### Survey of crystals of four elements with respect to formation energy and maximum atomic spin moment

Listed below are 13 crystals of four elements together with their formation energy and maximum atomic spin moment. Each value is the result of a PBE+U calculation performed in VASP 6.6.1.

| crystal | structure | formation energy (eV/atom) | max. spin moment of an atom (μB) |
|---|---|---|---|
| V4FeCoO8 | I-4m2 | -2.247 | 3.72 |
| Sr2GdSbO6 | Fm-3m | -3.005 | 6.83 |
| BaCoP2O7 | P-1 | -2.776 | 2.75 |
| Na2Ti4Cr2O13 | C2/m | -2.858 | 2.38 |
| ZnNiSiO4 | Pnma | -2.233 | 1.81 |
| Gd3WBO9 | P6_3 | -3.342 | 6.84 |
| Ba3VCoO7 | Aea2 | -2.599 | 2.88 |
| Mn2In6PtO8 | Fm-3m | -1.635 | 4.55 |
| ScV3CdO8 | Cmc2_1 | -2.600 | 1.86 |
| TaCrPb2O6 | Fm-3m | -2.374 | 2.87 |
| VMnNiO4 | Cmcm | -1.825 | 4.59 |
| Sr4CrRuO8 | Cmmm | -2.704 | 2.80 |
| MnNiAg2O4 | C2/c | -1.006 | 3.91 |

The maximum atomic spin moment and the formation energy do not appear to be related in any systematic way here. No crystal in the table exceeds the formation energy of MnNiAg2O4, which is -1.006 eV/atom, and none falls below that of Gd3WBO9, which is -3.342 eV/atom. The 3 crystals that contain manganese have a mean formation energy of -1.489 eV/atom, compared with -2.674 eV/atom for the remaining ones.